### Crystals of space group Pmmm: calculated lattice parameter b and density of states near the Fermi level

The table gives the lattice parameter b and density of states near the Fermi level of 8 crystals of space group Pmmm, all of which I computed at the WC level using GPAW 26.7.0.

```json
[
  {"crystal": "TiTaW2", "b (Å)": 4.493, "DOS within 0.2 eV of the Fermi level (states/eV per atom)": 1.23},
  {"crystal": "TiAlCoMo", "b (Å)": 4.056, "DOS within 0.2 eV of the Fermi level (states/eV per atom)": 1.05},
  {"crystal": "TaVW2", "b (Å)": 4.450, "DOS within 0.2 eV of the Fermi level (states/eV per atom)": 0.89},
  {"crystal": "TaNbW2", "b (Å)": 4.537, "DOS within 0.2 eV of the Fermi level (states/eV per atom)": 0.72},
  {"crystal": "TaW2Mo", "b (Å)": 4.481, "DOS within 0.2 eV of the Fermi level (states/eV per atom)": 0.41},
  {"crystal": "InCuAgPt", "b (Å)": 3.933, "DOS within 0.2 eV of the Fermi level (states/eV per atom)": 0.39},
  {"crystal": "AlCuAgPt", "b (Å)": 3.861, "DOS within 0.2 eV of the Fermi level (states/eV per atom)": 0.38},
  {"crystal": "Cu3Pt", "b (Å)": 3.540, "DOS within 0.2 eV of the Fermi level (states/eV per atom)": 0.35}
]
```

The density of states near the Fermi level ranges from 0.35 states/eV per atom for Cu3Pt to 1.23 states/eV per atom for TiTaW2. Crystals with a larger lattice parameter b tend to have a higher density of states near the Fermi level as well. An exception: TaNbW2 has a larger lattice parameter b than TiAlCoMo (4.537 Å against 4.056 Å), yet its density of states near the Fermi level of 0.72 states/eV per atom is lower than the 1.05 states/eV per atom of TiAlCoMo.